We calculated the volume per atom and formation energy of 13 crystals that contain germanium with PBE, using Quantum ESPRESSO, and collected the results in the table. You can get the mean atomic mass from the formula alone, without any calculation of the crystal.

```json
[
  {"crystal": "Ge2Sn3C (I-4m2)", "mean atomic mass (u)": 86, "volume per atom (Å³)": 24.88, "formation energy (eV/atom)": 0.4672},
  {"crystal": "Si5Ge5Sn2 (P3m1)", "mean atomic mass (u)": 62, "volume per atom (Å³)": 24.26, "formation energy (eV/atom)": 0.0985},
  {"crystal": "Si14GePb (P-42m)", "mean atomic mass (u)": 42, "volume per atom (Å³)": 21.63, "formation energy (eV/atom)": 0.0947},
  {"crystal": "Ge7Sn (P3m1)", "mean atomic mass (u)": 78, "volume per atom (Å³)": 25.42, "formation energy (eV/atom)": 0.0399},
  {"crystal": "Ge3N4 (P31c)", "mean atomic mass (u)": 39, "volume per atom (Å³)": 12.80, "formation energy (eV/atom)": -0.0346},
  {"crystal": "GeSb2S4 (I-4m2)", "mean atomic mass (u)": 63, "volume per atom (Å³)": 23.56, "formation energy (eV/atom)": -0.1465},
  {"crystal": "Ni4GeS8 (F-43m)", "mean atomic mass (u)": 43, "volume per atom (Å³)": 17.63, "formation energy (eV/atom)": -0.2342},
  {"crystal": "W3Si5Ge (Cm)", "mean atomic mass (u)": 85, "volume per atom (Å³)": 13.94, "formation energy (eV/atom)": -0.2527},
  {"crystal": "Co2SiGe (P2_1)", "mean atomic mass (u)": 55, "volume per atom (Å³)": 11.64, "formation energy (eV/atom)": -0.3476},
  {"crystal": "HfGeN2 (P4/mmm)", "mean atomic mass (u)": 70, "volume per atom (Å³)": 11.99, "formation energy (eV/atom)": -0.5020},
  {"crystal": "GeO2 (C2/c)", "mean atomic mass (u)": 35, "volume per atom (Å³)": 16.64, "formation energy (eV/atom)": -1.5706},
  {"crystal": "ZnCdSiGeO6 (R3)", "mean atomic mass (u)": 37, "volume per atom (Å³)": 10.68, "formation energy (eV/atom)": -1.7335},
  {"crystal": "HfSiGe2O8 (C2)", "mean atomic mass (u)": 40, "volume per atom (Å³)": 18.03, "formation energy (eV/atom)": -2.2930}
]
```

Where the formation energy is higher, the volume per atom is usually larger too. HfSiGe2O8 and Ge3N4 break the rule: Ge3N4 has a higher formation energy (−0.0346 eV/atom against −2.2930 eV/atom) and still a smaller volume per atom (12.80 Å³ against 18.03 Å³). Ge7Sn has the largest volume per atom, 25.42 Å³, and ZnCdSiGeO6 the smallest, 10.68 Å³.